Elastic constant C13, static permittivity and elastic constant C12 of crystals of space group R-3m

This section looks at 7 crystals of space group R-3m. For each of them, the elastic constant C13, static permittivity and elastic constant C12 were calculated with PBE, using VASP.

```
crystal    C13 (GPa)  static relative permittivity  C12 (GPa)
ScAl2InN4      82.73                         31.84        125
HfSi5N8       105.29                         21.42        134
Si5GeN8        80.11                         13.64        125
AlAuO2         91.88                         12.66         92
LiAlO2         27.50                         12.40         86
AlAgO2         60.45                         10.67         80
NaAlO2         38.60                          8.83         90
```

When the crystals are compared, those with a higher static permittivity usually also show a higher elastic constant C12, though there may be exceptions. An exception is ScAl2InN4: its static permittivity is higher than that of HfSi5N8 (31.84 against 21.42), yet its elastic constant C12 is lower (125 GPa against 134 GPa). ScAl2InN4 has the highest static permittivity in the table (31.84), while the lowest static permittivity belongs to NaAlO2 (8.83). If the table is split, the 4 crystals that contain oxygen give a mean static permittivity of 11.14, and the remaining crystals give 22.30.